Calculations with PET-OMat-S+D3(BJ) in UPET gave the mean nearest-neighbour distance and density of 13 crystals of space group R-3 that contain oxygen. The table shows the results. The mean atomic mass comes from the chemical formula, not from the calculations.

```
crystal    mean atomic mass (u)  mean nearest-neighbour distance (Å)  density (g/cm³)
CdHgC2O6                     43                                 1.51            5.880
Al2O3                        20                                 1.85            3.752
Ti3SiO8                      25                                 1.86            4.585
Al6MoO12                     24                                 1.87            4.312
Li8GeO6                      15                                 1.90            3.156
Hf3SiO8                      58                                 1.90            9.263
MgTiO3                       24                                 1.91            3.877
TiZnO3                       32                                 1.91            5.117
SiSn3O8                      43                                 1.91            6.901
ZnGeO3                       37                                 1.91            6.101
Na2MoSnO6                    36                                 2.02            5.023
Na2WSnO6                     44                                 2.03            6.176
CdSnO3                       56                                 2.11            6.961
```

The density is highest for Hf3SiO8, at 9.263 g/cm³. It is lowest for Li8GeO6, at 3.156 g/cm³. Crystals with a higher mean atomic mass mostly have a higher density as well.

CdHgC2O6 and ZnGeO3 break the pattern. The mean atomic mass is 43 u for CdHgC2O6 and 37 u for ZnGeO3. The density is 5.880 g/cm³ for CdHgC2O6 and 6.101 g/cm³ for ZnGeO3, so that of CdHgC2O6 is lower. The atoms of CdHgC2O6 are heavier than those of ZnGeO3. They also take up more room, 12.23 Å³ per atom against 10.12 Å³. This is why CdHgC2O6 is still the less dense crystal. Among these crystals, 3 contain silicon. Their mean density is 6.916 g/cm³. For the rest it is 5.035 g/cm³.